# Calculated mean nearest-neighbour distance and density for crystals that contain tin

The table gives mean nearest-neighbour distance and density of 9 crystals that contain tin. These are calculated values, obtained with PBE in the unnamed code. The mean atomic mass is not a calculated result. It follows from the formula.

| crystal | mean atomic mass (u) | mean nearest-neighbour distance (Å) | density (g/cm³) |
|---|---|---|---|
| PtSn2 (P31m) | 144.17 | 2.7474 | 10.182 |
| Sr2HgSn (I4/mmm) | 123.64 | 3.5083 | 6.177 |
| MnAg2Sn (Heusler) | 97.35 | 2.9013 | 8.599 |
| Ge2SnTe2S (Cm) | 91.87 | 2.7197 | 5.516 |
| Ge3Sn (Cm) | 84.15 | 2.5403 | 5.194 |
| SiGe5Sn2 (R3m) | 78.58 | 2.5382 | 4.934 |
| WSnS4 (Imma) | 71.80 | 2.4468 | 5.008 |
| Si7Sn (Cm) | 39.41 | 2.3876 | 2.961 |
| SiGeSn2O8 (P2/m) | 38.84 | 1.9006 | 6.047 |

Crystals with a larger mean nearest-neighbour distance mostly have a higher mean atomic mass as well. Sr2HgSn and PtSn2 go against this. Sr2HgSn has the larger mean nearest-neighbour distance (3.5083 Å against 2.7474 Å), yet its mean atomic mass is lower: 123.64 u against 144.17 u. The mean nearest-neighbour distance ranges from 1.9006 Å for SiGeSn2O8 to 3.5083 Å for Sr2HgSn. With 2.7474 Å and 2.7197 Å, PtSn2 and Ge2SnTe2S match in mean nearest-neighbour distance. In mean atomic mass they differ, at 144.17 u and 91.87 u.